Using PBEsol in Quantum ESPRESSO, the volume per atom and density of states near the Fermi level were calculated for 13 crystals of space group R-3m, and the results are tabulated below.

```
crystal     volume per atom (Å³)  DOS within 0.2 eV of the Fermi level (states/eV per atom)
TlAuO2                    14.159                                                        0.3
NiAgRu2                   13.472                                                        1.3
Y4Se3                     24.819                                                        0.6
NbRu                      15.474                                                        1.2
NiGe                      12.766                                                        0.7
CoCu5                     13.323                                                        1.0
Li2MgMnPd4                13.892                                                        0.2
Hf4TiC5                   11.802                                                        0.1
Hf2Ti3N5                  10.172                                                        0.4
Fe2CoNi2                  10.726                                                        1.1
Au6HgSn                   18.164                                                        0.3
CdSiN2                    15.112                                                        0.2
InWO2                     13.117                                                        0.4
```

Of all the entries, Y4Se3 has the largest volume per atom, at 24.819 Å³. The smallest volume per atom, 10.172 Å³, is found for Hf2Ti3N5. In this table the density of states near the Fermi level and the volume per atom show no clear relation.